**Crystals that contain antimony: calculated formation energy and mean nearest-neighbour distance**

The following table summarizes the formation energy and mean nearest-neighbour distance of 8 crystals that contain antimony, as calculated with UPET 0.3.1 at the PET-OMat-S level.

```
crystal,structure,formation energy (eV/atom),mean nearest-neighbour distance (Å)
BaCd2Sb2,P-3m1,-0.534,3.07
RuSb2,Pnnm,-0.216,2.65
Al4Sb3As,P-43m,-0.210,2.59
AlIn2Sb2As,I-4m2,-0.153,2.71
In6SbAs2P3,Cm,0.005,2.66
Cu12Sn3Sb,Pmm2,0.015,2.62
AlIn7Sb2N6,Pm,0.072,2.20
VSbC2,P6_3mc,0.791,2.03
```

The formation energy ranges from -0.534 eV/atom for BaCd2Sb2 to 0.791 eV/atom for VSbC2. Crystals with a larger mean nearest-neighbour distance tend to have a lower formation energy.

Contrary to this tendency, AlIn2Sb2As has a larger mean nearest-neighbour distance than RuSb2 (2.71 Å against 2.65 Å), while its formation energy is higher (-0.153 eV/atom against -0.216 eV/atom). The trend is not followed by In6SbAs2P3 and Al4Sb3As either. With 2.66 Å, In6SbAs2P3 has the larger mean nearest-neighbour distance of the two (compared with 2.59 Å for Al4Sb3As), but its formation energy of 0.005 eV/atom is higher than that of Al4Sb3As, -0.210 eV/atom.